Volume per atom, density and formation energy of crystals of three elements

The table below lists the volume per atom, density and formation energy of 11 crystals of three elements, calculated with PET-OMat-S in UPET. The mean atomic mass column was taken from the formula, not from the calculations.

| crystal | volume per atom (Å³) | density (g/cm³) | formation energy (eV/atom) | mean atomic mass (u) |
|---|---|---|---|---|
| LaNi3Pb2 (P6/mmm) | 20.023 | 10.081 | -0.0193 | 121.56 |
| LiIn2Pd (Heusler) | 18.148 | 7.846 | -0.4647 | 85.75 |
| BaNi2As2 (I4/mmm) | 20.324 | 6.611 | -0.6422 | 80.91 |
| RbNbBr3 (P6_3/mmc) | 31.937 | 4.348 | -1.1888 | 83.62 |
| Nb4CN (P2_1/m) | 14.153 | 7.776 | -0.6560 | 66.27 |
| ScInS3 (P6_3/mmc) | 23.621 | 3.599 | -1.1001 | 51.19 |
| Fe4Ni3Pt (C2/m) | 11.940 | 10.335 | -0.1073 | 74.32 |
| LuSc3N (Pm-3m) | 19.902 | 5.404 | -0.5639 | 64.77 |
| ScHfCo4 (F-43m) | 13.383 | 9.496 | -0.3574 | 76.53 |
| Pb2TeS (P4/mmm) | 31.540 | 7.556 | -0.4062 | 143.51 |
| FePtB2 (Imma) | 9.466 | 11.953 | -0.0769 | 68.14 |

- As a rule, where the density was higher, the volume per atom was smaller.
- LaNi3Pb2 and Nb4CN went against this trend. LaNi3Pb2 had the higher density of the two (10.081 g/cm³ against 7.776 g/cm³), yet its volume per atom was larger: 20.023 Å³ against 14.153 Å³.
- LaNi3Pb2 was the denser of the two even though its volume per atom was larger. Its atoms were heavier on average, 121.56 u against 66.27 u for Nb4CN, and since density is mean atomic mass over volume per atom, this accounted for the difference.
- The largest volume per atom in the table belonged to RbNbBr3, at 31.937 Å³, and the smallest to FePtB2, at 9.466 Å³.